For 8 films that contain lead, the band gap and surface energy given below were obtained from PBEsol calculations carried out in the unnamed code.

| crystal | crystal structure | film | band gap (eV) | surface energy (J/m²) |
|---|---|---|---|---|
| CdPbSeS(11-20) | R3m | 6.3 Å | 1.6 | 0.33 |
| PbSe(110) | rock salt | 8.7 Å | 1.0 | 0.37 |
| WPbS4(001) | I4_1/a | 7.8 Å | 0.9 | 0.12 |
| MgSn2Pb2Se5(100) | Imm2 | 8.3 Å | 0.8 | 0.35 |
| FeRu2Pb(110) | Heusler | 8.8 Å | 0.0 | 1.61 |
| SnPb4Se5(010) | R-3m | 6.4 Å | 0.0 | 0.55 |
| MgAu2Sn2Pb(11-20) | R3m | 6.9 Å | 0.0 | 0.71 |
| PbSe2(100) | I4/mcm | 9.6 Å | 0.0 | 0.38 |

Band gap and surface energy are negatively correlated in this set: crystals whose band gap is larger mostly have a lower surface energy. One exception concerns CdPbSeS(11-20) and WPbS4(001). The band gap is larger for CdPbSeS(11-20) (1.6 eV) than for WPbS4(001) (0.9 eV), whereas the surface energy is higher for CdPbSeS(11-20) (0.33 J/m²) than for WPbS4(001) (0.12 J/m²).